# Calculated lattice parameter b and formation energy for crystals of space group P-1

The table lists 8 crystals of space group P-1 together with their lattice parameter b and formation energy. All values were calculated with PBE in the unnamed plane-wave code.

```
crystal      b (Å)  formation energy (eV/atom)
NaNbH3O       5.15                      −0.591
NiCuRh2F12    5.40                      −1.564
Li2TiCoO4     5.82                      −2.096
Li2BiAsCl12   6.83                      −0.784
La2MnSiO6     5.48                      −2.802
NaTaH3O       5.12                      −0.651
Gd4LuSc3O12   5.81                      −3.472
NaVH3O        5.10                      −0.547
```

Sorting the rows by formation energy reveals a pattern. Crystals whose formation energy is higher tend to have a lattice parameter b that is smaller, though not in every case. Li2BiAsCl12 and La2MnSiO6 go against this tendency. Li2BiAsCl12 has the higher formation energy of the two (−0.784 eV/atom and −2.802 eV/atom), but its lattice parameter b of 6.83 Å is larger than that of La2MnSiO6, which is 5.48 Å. Down the group, the formation energy decreases at every step: NaVH3O −0.547 eV/atom, NaNbH3O −0.591 eV/atom, NaTaH3O −0.651 eV/atom.